Crystals of space group P-4m2 that contain palladium and their lattice parameters a

For 7 crystals of space group P-4m2 that contain palladium, this entry gives lattice parameters a as obtained from PBE calculations in GPAW 26.7.0. The mean atomic mass is not a calculated result. It follows from the chemical formula.

```
crystal      mean atomic mass (u)  a (Å)
Nb4Pd3P8                    62.58   3.60
MnFeNi4Pd2                  69.80   3.68
NiPd2RuGe2                  86.31   3.70
NiPd2IrGe2                 101.50   3.73
Mn3PdN                      57.05   3.95
Ti2PdPtSiGe                 82.99   4.19
LiMg2In2Pd3                 75.56   4.61
```

The lattice parameter a gives little guide to the mean atomic mass here. The lattice parameter a ranges from 3.60 Å for Nb4Pd3P8 to 4.61 Å for LiMg2In2Pd3. The 3 crystals that contain nickel have a mean lattice parameter a of 3.70 Å. The others average 4.09 Å.